Using LDA as implemented in Quantum ESPRESSO 7.5, the ionisation energy, electron affinity and minimum direct gap of 10 films with (11-20) faces were calculated. The results are shown below. The calculations start from structures that had been relaxed beforehand with r2SCAN.

| crystal | crystal structure | film | ionisation energy (eV) | electron affinity (eV) | minimum direct gap (eV) |
|---|---|---|---|---|---|
| GaHgSbTe(11-20) | R3m | 11.1 Å | 4.976 | 4.46 | 0.521 |
| ZnHgTeSe(11-20) | R3m | 6.5 Å | 5.525 | 4.65 | 0.873 |
| InAlN2(11-20) | R3m | 9.9 Å | 5.476 | 4.62 | 0.966 |
| Ca2BrN(11-20) | R-3m | 3.7 Å | 3.329 | 2.20 | 1.124 |
| HgCdTe2(11-20) | P3m1 | 6.9 Å | 5.513 | 4.23 | 1.281 |
| Al3Ga2As5(11-20) | R3m | 8.0 Å | 5.398 | 4.35 | 1.456 |
| HgPbS2(11-20) | R3m | 8.2 Å | 5.440 | 4.18 | 1.486 |
| Si3Sn(11-20) | P3m1 | 8.0 Å, H-capped | 4.882 | 3.48 | 1.874 |
| Zn2BeS3(11-20) | P3m1 | 3.7 Å | 6.612 | 3.32 | 3.292 |
| Li2HCl(11-20) | R-3m | 11.6 Å | 5.525 | 2.11 | 3.477 |

The minimum direct gap ranges from 0.521 eV for GaHgSbTe(11-20) to 3.477 eV for Li2HCl(11-20). Crystals with a larger minimum direct gap mostly have a smaller electron affinity. Not every pair follows the pattern. For HgPbS2(11-20) and Ca2BrN(11-20), the minimum direct gaps are 1.486 eV and 1.124 eV, so HgPbS2(11-20) has the larger minimum direct gap, yet the electron affinities are 4.18 eV and 2.20 eV, and the electron affinity of HgPbS2(11-20) is the larger one.